### Crystals that contain iodine: density and formation energy

Calculated density and formation energy are given for 8 crystals that contain iodine, using TPSS as implemented in VASP.

\begin{tabular}{lrr}
\hline
crystal & density (g/cm³) & formation energy (eV/atom) \\
\hline
TlGeI3 (cubic perovskite) & 5.50 & -0.4803 \\
CsSnI3 (cubic perovskite) & 4.20 & -1.0633 \\
Na4IBr3 (Pm-3m) & 3.24 & -1.5928 \\
Na4I3Br (Pm-3m) & 3.47 & -1.4590 \\
RbGeI3 (cubic perovskite) & 4.33 & -0.9090 \\
NaGeI3 (cubic perovskite) & 3.96 & -0.6700 \\
K2PtI6 (Fm-3m) & 4.62 & -0.8435 \\
Li6I3N (P-3m1) & 3.62 & -0.9244 \\
\hline
\end{tabular}

Formation energies range from −1.5928 eV/atom for Na4IBr3 to −0.4803 eV/atom for TlGeI3. A higher formation energy mostly goes with a higher density, though not in every case. This does not hold for NaGeI3 and RbGeI3: NaGeI3 has the higher formation energy (−0.6700 eV/atom against −0.9090 eV/atom), but its density is lower (3.96 g/cm³ against 4.33 g/cm³). A mean formation energy of −0.6864 eV/atom is found for the 3 crystals that contain germanium. The remaining crystals average −1.1766 eV/atom.